## Maximum zone-centre phonon frequency without LO shift, elastic constant C11, formation energy and elastic constant C33 of crystals that contain nitrogen

We calculate the maximum zone-centre phonon frequency without LO shift, elastic constant C11, formation energy and elastic constant C33 of 9 crystals that contain nitrogen with PET-MAD-S 1.6, using UPET 0.3.1, and collect the results in the table below.

\begin{tabular}{lrrrrr}
\hline
crystal & structure & max. phonon at Γ, no LO shift (cm⁻¹) & C11 (GPa) & formation energy (eV/atom) & C33 (GPa) \\
\hline
Na6PN & P-6m2 & 303.36 & 36.74 & -0.08 & 83.01 \\
Li4NF & I4\_1/a & 665.27 & 100.04 & -1.35 & 123.53 \\
Sn2SN & P4/mmm & 214.55 & 122.52 & 0.42 & 149.15 \\
Sc2AgSnN4 & P-6m2 & 555.99 & 196.55 & -0.70 & 233.54 \\
ScAl2GaN4 & P3m1 & 804.46 & 318.33 & -1.41 & 309.84 \\
Zr2VCN2 & P3m1 & 626.53 & 417.61 & -1.45 & 401.06 \\
Hf2Ti2C3N & R3m & 697.81 & 465.40 & -1.33 & 434.93 \\
TiWCN & R3m & 663.34 & 421.39 & -0.77 & 435.80 \\
InB4N5 & R3m & 1167.07 & 638.26 & -0.59 & 502.46 \\
\hline
\end{tabular}

In most cases, a higher elastic constant C33 goes together with a higher elastic constant C11. Compare TiWCN with Hf2Ti2C3N: TiWCN has the higher elastic constant C33, 435.80 GPa against 434.93 GPa, while its elastic constant C11 of 421.39 GPa is lower than the 465.40 GPa of Hf2Ti2C3N. InB4N5 shows the highest elastic constant C11 in the table, at 638.26 GPa, while Na6PN has the lowest, at 36.74 GPa.